Values of lattice parameter a, minimum direct gap and density for crystals of space group I4_1/a

This table lists the lattice parameter a, minimum direct gap and density of 6 crystals of space group I4_1/a, calculated with mBEEF in VASP.

```
crystal	a (Å)	minimum direct gap (eV)	density (g/cm³)
LuVO4	4.985	2.88	7.014
YVO4	5.048	3.14	4.708
ScVO4	4.884	2.77	4.160
CdWS4	5.523	1.37	4.046
SrWS4	6.416	1.69	4.023
CaWS4	6.250	1.41	3.836
```

At 6.416 Å, the lattice parameter a of SrWS4 is the largest lattice parameter a here. The smallest lattice parameter a is that of ScVO4, at 4.884 Å. There is a general tendency here: the lattice parameter a is mostly smaller where the density is higher.

Not every pair fits. The density of LuVO4 is higher than that of ScVO4 (7.014 g/cm³ against 4.160 g/cm³), and still the lattice parameter a of LuVO4 is larger (4.985 Å against 4.884 Å). The mean lattice parameter a is 6.063 Å across the 3 crystals that contain sulfur, compared with 4.972 Å across the others.